## Crystals of space group P-3m1 that contain nitrogen: formation energy, density and lattice parameter a

Here are 15 crystals of space group P-3m1 that contain nitrogen with their formation energy, density and lattice parameter a. Every value comes from a PBE calculation in SIESTA 5.4.2.

```
crystal    formation energy (eV/atom)  density (g/cm³)   a (Å)
ScIn2N3                         -0.60            6.903  3.3122
HfRu2N3                         -0.34           11.205  3.2741
Zr5NbN6                         -1.83            7.331  3.2349
Hf5NbC2N4                       -1.57           12.384  3.2314
Hf2TiCN2                        -1.62           10.783  3.1946
HfTi2N3                         -1.91            8.422  3.0961
Ti4Ta2CN                        -0.73            8.444  2.9897
Ti4Nb2CN                        -0.72            5.862  2.9874
Ti4V2CN                         -0.63            5.021  2.9469
Ti3TaN4                         -1.53            7.722  2.9378
Ta2NbN3                         -1.17           12.546  2.9298
HfMo3N4                         -0.84           10.271  2.9109
TaW3N4                          -0.59           15.635  2.8748
TiMoN2                          -1.19            7.164  2.8712
VMo2N3                          -0.84            8.143  2.8334
```

There is no clear pattern between density and lattice parameter a across these crystals. Ti4V2CN 5.021 g/cm³, Ti4Nb2CN 5.862 g/cm³, Ti4Ta2CN 8.444 g/cm³: going down the group, the density rises at every step. For the 7 crystals that contain titanium, the mean density comes to 7.631 g/cm³. The others average 10.552 g/cm³. TaW3N4 has the highest density in the table, 15.635 g/cm³, while Ti4V2CN has the lowest, 5.021 g/cm³.